## Lattice parameter a, density and minimum direct gap of crystals of space group P3m1 that contain carbon

Shown below are 12 crystals of space group P3m1 that contain carbon with their lattice parameter a, density and minimum direct gap. All values were calculated with PBE using Quantum ESPRESSO 7.5.

| crystal | a (Å) | density (g/cm³) | minimum direct gap (eV) |
|---|---|---|---|
| Sc2SeC | 3.8209 | 3.509 | 1.16 |
| Sc2CS | 3.8026 | 2.777 | 1.34 |
| CaBe2CS | 3.4286 | 2.628 | 2.17 |
| SiSnC2 | 3.3494 | 5.285 | 1.88 |
| Si2SnC3 | 3.2583 | 4.572 | 1.60 |
| Si3PbC4 | 3.2512 | 5.700 | 1.07 |
| HfSi3C4 | 3.2113 | 5.422 | 0.96 |
| GeSiC2 | 3.1730 | 4.565 | 3.08 |
| Si3GeC4 | 3.1345 | 3.895 | 3.29 |
| Si5GeC6 | 3.1200 | 3.664 | 3.10 |
| Si7GeC8 | 3.1127 | 3.546 | 3.33 |
| SiC3 | 2.8257 | 3.267 | 3.37 |

There is a tendency for the lattice parameter a to be smaller where the minimum direct gap is larger. The trend does not hold everywhere. Compared with HfSi3C4, CaBe2CS has a larger minimum direct gap (2.17 eV against 0.96 eV), but its lattice parameter a is larger (3.4286 Å against 3.2113 Å). On average, the lattice parameter a is 3.1596 Å for the 9 crystals that contain silicon and 3.6840 Å for the rest.